## Calculated density and minimum direct gap for crystals that contain cadmium

Calculated density and minimum direct gap are given for 15 crystals that contain cadmium. The calculations were done with LDA in CP2K. The column of mean atomic mass comes from the formula, not from the calculations.

| crystal | density (g/cm³) | mean atomic mass (u) | minimum direct gap (eV) |
|---|---|---|---|
| MgCdC2O6 (R-3) | 4.2 | 25.7 | 4.6 |
| MgCdI2Br2 (Pmm2) | 4.5 | 91.7 | 2.1 |
| MgCd2S3 (P3m1) | 4.0 | 57.6 | 1.3 |
| Zn3Cd2S5 (R3m) | 4.6 | 58.1 | 1.2 |
| CsCdI2Br (Pmmm) | 5.3 | 115.8 | 1.2 |
| Zn2CdSeS2 (I-4m2) | 5.0 | 64.4 | 1.2 |
| MgCdSe2 (P6_3mc) | 4.6 | 73.7 | 1.2 |
| CdSnH2O4 (Pm) | 6.4 | 37.1 | 1.1 |
| MgCd2Se2S (Imm2) | 4.7 | 73.2 | 1.1 |
| Mg6CdTe4Se3 (R3m) | 4.0 | 71.8 | 1.1 |
| Cd4Pb2Se3S3 (P3m1) | 5.8 | 99.8 | 0.9 |
| ZnCd3Se4 (Pm) | 5.7 | 89.8 | 0.5 |
| ZnCd3Te2Se2 (Cm) | 5.9 | 102.0 | 0.4 |
| MgZnCdHg3Te6 (P1) | 6.7 | 130.8 | 0.2 |
| Cd5Hg2S7 (R3m) | 5.7 | 84.8 | 0.2 |

If only the 7 crystals that contain magnesium are taken, the mean density is 4.7 g/cm³. For the others, the mean is 5.5 g/cm³. When the crystals are compared, a larger minimum direct gap is usually matched by a lower density. Zn3Cd2S5 is an exception. Its minimum direct gap is larger than that of Mg6CdTe4Se3 (1.2 eV against 1.1 eV). Yet its density, 4.6 g/cm³, is higher than that of Mg6CdTe4Se3, 4.0 g/cm³.